Calculations with LDA in FLEUR gave the effective hole mass, band gap and effective electron mass of 7 crystals that contain scandium. The table shows the results. Before these calculations, the structures were relaxed with a different method, r2SCAN. The mean atomic mass comes from the chemical formula, not from the calculations.

```
crystal            hole mass (mₑ)  band gap (eV)  mean atomic mass (u)  electron mass (mₑ)
LaLuSc2O6 (P-3m1)            1.88            3.0                    50                 0.9
Sc2TeS2 (Immm)               0.26            0.7                    56                 0.7
LiScRhSb (F-43m)             0.37            0.9                    69                 0.5
ScInN2 (Pmn2_1)              1.11            1.5                    47                 0.3
ScN (P6_3/mmc)               0.34            0.3                    29                 0.3
ScInN2 (P-4m2)               1.11            1.2                    47                 0.3
Sc2AlN3 (C2/m)               0.31            0.4                    26                 0.2
```

The effective electron mass ranges from 0.2 mₑ for Sc2AlN3 to 0.9 mₑ for LaLuSc2O6. In most cases, a larger effective electron mass comes with a higher mean atomic mass. An exception is LaLuSc2O6. Its effective electron mass of 0.9 mₑ is larger than the 0.5 mₑ of LiScRhSb. Its mean atomic mass of 50 u is lower than the 69 u of LiScRhSb.